The table below lists the elastic constant C33 and transverse speed of sound of 11 crystals of space group R-3m, all calculated with PET-OMAD-S in UPET.

```
crystal	C33 (GPa)	transverse speed of sound (km/s)
ScAl2GaN4	531.25	5.677
B6Sb	307.48	5.354
NaLaO2	258.00	3.678
HfVN2	363.57	3.612
SrSi2	120.45	3.462
SiGe	151.95	3.402
Mg4TlSb	76.37	2.367
LiGaTe2	57.45	1.835
RbInSe2	68.23	1.831
SnPbSe2	60.06	1.741
NaPt4Sb2	43.13	1.121
```

In general, a higher transverse speed of sound goes along with a higher elastic constant C33 in this set. This is not without exceptions. B6Sb, whose transverse speed of sound of 5.354 km/s is higher than that of HfVN2 (3.612 km/s), has an elastic constant C33 of 307.48 GPa, which is lower than the 363.57 GPa of HfVN2. Among the entries, ScAl2GaN4 has the highest transverse speed of sound at 5.677 km/s, while NaPt4Sb2 has the lowest, at 1.121 km/s.